Crystals that contain iron compared by maximum atomic spin moments

Below are r2SCAN values of maximum atomic spin moments for 8 crystals that contain iron, obtained with VASP. All crystal structures had been relaxed with PBEsol prior to these calculations. The column of mean atomic mass follows directly from each formula.

```
crystal            max. spin moment of an atom (μB)  mean atomic mass (u)
FeHSe2 (P2_1/m)                                 1.5                 53.70
MnFeCo3Ni3 (P4mm)                               3.4                 57.96
FeNi2 (P2/m)                                    2.9                 57.74
YAl8Fe4 (I4/mmm)                                1.9                 40.63
NbFe (Cmmm)                                     2.3                 74.38
Fe3NiC (Pm-3m)                                  2.6                 47.65
FeIr (R-3m)                                     2.9                124.03
BaFe4Sb12 (Im-3)                                0.8                107.17
```

MnFeCo3Ni3 has the largest maximum atomic spin moment (3.4 μB), BaFe4Sb12 the smallest (0.8 μB). Mean atomic mass and maximum atomic spin moment show no clear relation in this table. A mean maximum atomic spin moment of 3.0 μB holds for the 3 crystals that contain nickel, compared with 1.9 μB for the others.